**Table of mean nearest-neighbour distance and density: crystals that contain strontium**

For 15 crystals that contain strontium, mean nearest-neighbour distance and density were calculated with PET-OMAD-S, using UPET 0.3.1. The table gives the results. The mean atomic mass is not a calculated result. It follows from the formula.

| crystal | structure | mean nearest-neighbour distance (Å) | density (g/cm³) | mean atomic mass (u) |
|---|---|---|---|---|
| BaSr3 | Fm-3m | 4.0965 | 3.139 | 100.0 |
| SrCa | Pmma | 3.9790 | 2.303 | 63.8 |
| Sr3Ca4 | Cm | 3.9362 | 2.228 | 60.5 |
| SrSb | P-62m | 3.1423 | 4.820 | 104.7 |
| Cs2Sr2Br3Cl3 | P-4m2 | 3.0894 | 3.421 | 78.7 |
| SrScSi2Sn2 | Amm2 | 2.8665 | 5.204 | 71.0 |
| SrGa4 | I4/mmm | 2.7117 | 5.924 | 73.3 |
| SrBi2S6 | P-31m | 2.6565 | 4.761 | 77.5 |
| Sr3P4 | Fdd2 | 2.5755 | 3.663 | 55.3 |
| SrMgCu2P2 | P-3m1 | 2.5117 | 4.823 | 50.2 |
| SrCdO2 | P4/mmm | 2.4420 | 6.490 | 58.0 |
| BaSrFe4P4 | Cmmm | 2.3883 | 5.728 | 57.2 |
| SrBiNO2 | I4/mcm | 2.2380 | 7.690 | 68.5 |
| Sr2GaSbO6 | Fm-3m | 2.1296 | 6.278 | 46.3 |
| SrSiO3 | cubic perovskite | 1.9776 | 5.578 | 32.7 |

Of all entries, BaSr3 shows the largest mean nearest-neighbour distance (4.0965 Å) and SrSiO3 the smallest (1.9776 Å). Density and mean nearest-neighbour distance tend to move in opposite directions. A higher density usually comes with a smaller mean nearest-neighbour distance. The tendency does not always hold. For SrCdO2, the density is higher than for SrSiO3 (6.490 g/cm³ against 5.578 g/cm³), and still its mean nearest-neighbour distance is larger (2.4420 Å against 1.9776 Å).